Table: elastic constant C11 and volume per atom for crystals of two elements

In this table you will find 14 crystals of two elements. I computed their elastic constant C11 and volume per atom with LAK, running VASP 6.6.1. The column with the mean atomic mass needs no calculation, since the formula already fixes it.

```
crystal            C11 (GPa)  volume per atom (Å³)  mean atomic mass (u)
HgS (zinc blende)       63.2                  27.6                   116
HfC (zinc blende)      201.0                  16.2                    95
YN (rock salt)         322.7                  15.1                    51
AlAs (wurtzite)        142.1                  23.6                    51
GaP (wurtzite)         193.3                  21.0                    50
LiBr (rock salt)        45.7                  20.8                    43
BAs (zinc blende)      289.2                  14.1                    43
AlNi (CsCl type)       244.0                  12.1                    43
TiC (rock salt)        541.7                  10.4                    30
AlP (wurtzite)         171.1                  20.8                    29
TiO2 (fluorite)        685.2                   9.4                    27
SnC7 (P-43m)           508.5                   8.3                    25
BP (zinc blende)       370.7                  11.8                    21
BN (zinc blende)       826.2                   6.0                    12
```

If I compare two crystals from the table, the one with the higher elastic constant C11 more often than not has the smaller volume per atom. Not every pair fits. For YN and AlNi the elastic constant C11 is 322.7 GPa and 244.0 GPa, the volume per atom 15.1 Å³ and 12.1 Å³, so YN has the larger volume per atom in spite of its higher elastic constant C11. Splitting the table into the 3 crystals that contain boron and the rest, I find mean values of elastic constant C11 of 495.4 GPa and 283.5 GPa. Consider BN 826.2 GPa, BP 370.7 GPa, BAs 289.2 GPa. Each step replaces an element by the next one down the same group, and each step lowers the elastic constant C11.